Calculations with MACE-MPA-0 in MACE 0.3.16 gave the mean nearest-neighbour distance and density of 10 crystals of 5 elements. These values are collected in the table. The mean atomic mass comes from the formula alone. No calculation is needed for it.

| crystal | mean nearest-neighbour distance (Å) | mean atomic mass (u) | density (g/cm³) |
|---|---|---|---|
| Sr3CaHf2Sn2O12 (P-4) | 2.17 | 54 | 6.649 |
| Ba3SrTa2In2O12 (I4mm) | 2.20 | 64 | 7.221 |
| NaAl2Ag3B2S8 (C2) | 2.15 | 42 | 3.652 |
| Mg2Zn2SiGeO8 (Imm2) | 1.84 | 29 | 4.680 |
| Ba2ZrNb3Pb2O12 (I4mm) | 2.22 | 63 | 7.205 |
| Zr2HfNb2C2N3 (Imm2) | 2.24 | 61 | 8.556 |
| ScAlGa2In4O12 (P1) | 1.96 | 43 | 5.670 |
| ZrHf2Si2SnO12 (C2) | 1.77 | 45 | 3.653 |
| SrCaHfAlO6 (F-43m) | 2.09 | 43 | 5.754 |
| MgZn2CdSi2O8 (C2) | 1.76 | 32 | 4.288 |

Crystals with a higher density mostly have a larger mean nearest-neighbour distance as well. Mg2Zn2SiGeO8 is an exception. Its density is higher than that of NaAl2Ag3B2S8, 4.680 g/cm³ against 3.652 g/cm³. Yet its mean nearest-neighbour distance is smaller, 1.84 Å against 2.15 Å. Zr2HfNb2C2N3 has the highest density in the table, at 8.556 g/cm³. NaAl2Ag3B2S8 has the lowest, at 3.652 g/cm³.